### Young's modulus, minimum optical phonon frequency and formation energy for a set of crystals of space group Pmma

Each row of the table below is one of 8 crystals of space group Pmma. The columns give the Young's modulus, minimum optical phonon frequency and formation energy, which we calculated with PET-MAD-S 1.6 in UPET 0.3.1.

| crystal | Young's modulus (GPa) | min. optical phonon at Γ (cm⁻¹) | formation energy (eV/atom) |
|---|---|---|---|
| VMoC2 | 506 | 165 | -0.165 |
| SiGe | 119 | 111 | 0.002 |
| WMo3 | 265 | 93 | -0.002 |
| TiNbSi4 | 232 | 77 | -0.506 |
| Pt2SiGe | 111 | 43 | -0.421 |
| SrCd4Ir | 51 | 31 | -0.200 |
| Cu3AuSn4 | 74 | 26 | 0.008 |
| HfTiGe2 | 99 | -34 | -0.440 |

Sorting the crystals by minimum optical phonon frequency did not put the formation energy in any clear order. The highest formation energy in the table belonged to Cu3AuSn4, with 0.008 eV/atom, and the lowest to TiNbSi4, with -0.506 eV/atom. When we read the phonon table, we treated every negative frequency as an imaginary one. An imaginary frequency indicated that the structure was not stable in this form.